The table below lists the electron affinity, band gap and ionisation energy of 13 sheets that contain selenium, calculated with HSEsol in VASP 6.6.1. The crystal structures were relaxed with PBE before these calculations.

```
crystal    electron affinity (eV)  band gap (eV)  ionisation energy (eV)
HfPtSe4                     4.495           1.56                    6.06
InCuSe2                     4.067           2.05                    6.12
SiSe2                       5.131           1.10                    6.23
ZrPtSe4                     4.565           1.48                    6.04
HfSe2                       4.886           1.27                    6.15
Ge2SeS                      3.170           1.87                    5.04
Ti3Se5S                     5.389           1.48                    6.87
La2Se2S                     4.425           3.02                    7.45
ZrSe2                       5.035           1.13                    6.17
As4SeS5                     3.488           3.07                    6.56
GeSnSe2S2                   5.600           0.86                    6.46
ZrHfSeS5                    4.582           1.78                    6.36
WMoTe2Se2                   3.658           1.68                    5.34
```

The largest electron affinity belongs to GeSnSe2S2, and the smallest to Ge2SeS. As a rule, the electron affinity goes down as the band gap goes up, though not in every case. It does not hold for Ti3Se5S and ZrSe2. Here the crystal with the larger band gap, Ti3Se5S (1.48 eV against 1.13 eV), is also the one whose electron affinity is larger (5.389 eV against 5.035 eV).